Results for crystals that contain oxygen: volume per atom, band gap and density

The table below lists volume per atom, band gap and density for 10 crystals that contain oxygen. All values were calculated at the LDA level with VASP.

| crystal | structure | volume per atom (Å³) | band gap (eV) | density (g/cm³) |
|---|---|---|---|---|
| Ba2Cu3Cl2O4 | I4/mmm | 18.4 | 0.000 | 4.925 |
| Sr2CaZr3O9 | Cmmm | 13.7 | 3.254 | 5.119 |
| LaCuO2 | R-3m | 17.3 | 2.381 | 5.635 |
| Ba2SrTi3O9 | P4mm | 12.0 | 1.788 | 5.990 |
| BaMnSO2 | P4/mmm | 14.1 | 0.000 | 6.051 |
| La2YNbO7 | Ama2 | 13.6 | 2.933 | 6.332 |
| Mg3CdPb2O8 | R-3m | 12.3 | 0.000 | 7.040 |
| HfSn3O8 | C2/m | 12.0 | 2.115 | 7.643 |
| ZrHf2SiO8 | Amm2 | 10.3 | 3.399 | 8.148 |
| ThGeO4 | I4_1/a | 12.5 | 4.006 | 8.167 |

ThGeO4 has the highest density in this set (8.167 g/cm³). The lowest value is that of Ba2Cu3Cl2O4 (4.925 g/cm³). Crystals with a larger volume per atom tend to have a lower density, though not in every case. A counterexample is ThGeO4 against Ba2SrTi3O9: its volume per atom is larger (12.5 Å³ against 12.0 Å³), but its density of 8.167 g/cm³ is higher than the 5.990 g/cm³ of Ba2SrTi3O9. The density follows from mean atomic mass over volume per atom. For mass in u and volume in Å³, a factor of 1.6605 converts the result to g/cm³. The mean density is 5.655 g/cm³ over the 3 crystals that contain barium and 6.869 g/cm³ over all other entries.

LDA generally gives band gaps below the measured ones.